### Table of volume per atom and effective hole mass for crystals that contain oxygen

The table lists the calculated volume per atom and effective hole mass of 8 crystals that contain oxygen, obtained with PBEsol in CP2K. Mean atomic masses derive from the formulas, not from the calculations.

```
crystal     structure  mean atomic mass (u)  volume per atom (Å³)  hole mass (mₑ)
HfPbO3           Amm2                  86.7                 14.06           0.493
LaLu2YO6           Pm                  67.4                 13.70           1.058
BaSr2Ti3O9      P-3m1                  40.0                 12.22           1.083
Ti2SnPbO6      P4/mmm                  51.8                 12.19           0.377
NbAsO4           Cmmm                  38.6                 12.11           1.743
Si2N2O         Cmc2_1                  20.0                 12.06           2.350
YTaO4            P2_1                  55.6                 11.64           1.751
TiSi2GeO8         P-1                  25.4                  9.00           1.501
```

The effective hole mass ranges from 0.377 mₑ for Ti2SnPbO6 to 2.350 mₑ for Si2N2O. Crystals with a larger effective hole mass generally have a smaller volume per atom.

The tendency does not hold for LaLu2YO6 and Ti2SnPbO6: the effective hole mass of LaLu2YO6 is larger (1.058 mₑ against 0.377 mₑ), while its volume per atom is larger (13.70 Å³ against 12.19 Å³). A second deviation occurs between Si2N2O and TiSi2GeO8, where the larger effective hole mass belongs to Si2N2O (2.350 mₑ against 1.501 mₑ) but the volume per atom of Si2N2O, 12.06 Å³, is larger than that of TiSi2GeO8, 9.00 Å³.